This brief records the surface energy and maximum atomic spin moment calculated for 13 films that contain cobalt. All values came from PBE calculations run in SIESTA.

```
crystal        crystal structure    film  surface energy (J/m²)  max. spin moment of an atom (μB)
FeCo2Ni2(110)             I4/mmm   3.5 Å                    2.7                             2.989
Fe3CoNi2(110)               Pmmm   8.2 Å                    2.4                             2.933
MnFe2Co2(001)               C2/m  13.6 Å                    2.9                             2.897
FeCoNi(11-20)               P3m1  10.0 Å                    2.5                             2.879
Fe3Co(010)                  Cmmm   4.0 Å                    2.6                             2.825
FeCo2(0001)            CdI2 type   6.2 Å                    2.5                             2.540
FeCoB2(010)                 Amm2   8.6 Å                    3.4                             2.285
CoNiPt2(110)                Pmmm   4.4 Å                    1.9                             2.067
CoRh(11-20)                 R-3m   6.6 Å                    2.4                             2.059
CoPd(10-10)                 R-3m   5.4 Å                    1.8                             2.049
CoNiCuIr(110)               Pmm2   6.4 Å                    2.3                             1.855
CoGe2(10-10)           CdI2 type   5.3 Å                    0.4                             0.575
CoAs(010)                   Pnma   3.5 Å                    0.7                             0.041
```

The maximum atomic spin moment mostly rose with the surface energy across the table. FeCoB2(010) (surface energy 3.4 J/m², maximum atomic spin moment 2.285 μB) and Fe3CoNi2(110) (surface energy 2.4 J/m², maximum atomic spin moment 2.933 μB) did not fit: the crystal with the higher surface energy had the smaller maximum atomic spin moment.

The 7 crystals that contain iron had a mean surface energy of 2.7 J/m². The others had a mean of 1.6 J/m². The highest surface energy in the table belonged to FeCoB2(010) (3.4 J/m²), the lowest to CoGe2(10-10) (0.4 J/m²).